Crystals that contain oxygen: Debye temperature, Young's modulus and longitudinal speed of sound

For 13 crystals that contain oxygen, Debye temperature, Young's modulus and longitudinal speed of sound were calculated with SevenNet-l3i5, using SevenNet.

```
crystal      structure  elastic Debye temperature (K)  Young's modulus (GPa)  longitudinal speed of sound (km/s)
Sr3Zr2SnO9      P4/mmm                         542.52                  217.5                                 7.0
LuTa2InO8           P2                         384.06                  162.8                                 5.3
Sc3AlGa4O12         R3                         592.29                  199.7                                 7.6
YCd4AsO4        P4/mmm                         271.62                   77.0                                 4.3
Ca2AuO3           C2/m                         336.32                   98.2                                 4.6
NaNb2CuO6           R3                         386.52                   97.5                                 5.9
Sb2AsPO10           C2                         428.21                  108.1                                 5.5
Hf2TiO6           C222                         229.89                   42.1                                 4.8
GaInAg2O4         P2/c                         308.09                   92.4                                 4.9
Mg2GeSnO6           R3                         629.96                  232.3                                 7.5
Zr2HfSiO8         Cmmm                         596.95                  263.0                                 7.6
Ga2CO             P3m1                         447.65                  141.6                                 6.1
ZrHf3O8           C2/c                         317.28                  114.5                                 4.9
```

The Young's modulus and the Debye temperature tend to rise together: a higher Young's modulus mostly comes with a higher Debye temperature. The trend fails for ZrHf3O8 against NaNb2CuO6. Young's modulus: 114.5 GPa and 97.5 GPa. Debye temperature: 317.28 K and 386.52 K. So ZrHf3O8 has the higher Young's modulus, yet its Debye temperature is lower. The 3 crystals that contain zirconium have a mean Young's modulus of 198.3 GPa, the others one of 125.2 GPa.